Calculations with HSE06@PBE in GPAW gave the band gaps of 9 crystals of space group P2_1 that contain oxygen. These values are collected in the table. The geometries were not relaxed in these runs. They had been relaxed with PBEsol before. Unlike the other columns, the mean atomic mass is fixed by the formula. It was not calculated.

```
crystal    mean atomic mass (u)  band gap (eV)
YTaO4                        56           5.04
Cd3Se3O10                    46           4.89
HfSiO4                       45           6.42
YNbO4                        41           4.57
Cd3S3O10                     37           4.99
SiO2                         20           7.40
CaLiSiHO4                    18           6.74
AlNO4                        17           7.62
SiCO4                        17           8.47
```

For SiCO4, the band gap is 8.47 eV. No other crystal here reaches that. At the other end stands YNbO4, with 4.57 eV. In most pairs of crystals, the one with the higher mean atomic mass has the smaller band gap. YTaO4 and YNbO4 break the tendency. With 56 u, the mean atomic mass of YTaO4 is higher than the 41 u of YNbO4. Its band gap, 5.04 eV, is larger than the 4.57 eV of YNbO4. The mean band gap is 7.26 eV for the 4 crystals that contain silicon. It is 5.42 eV for the remaining ones.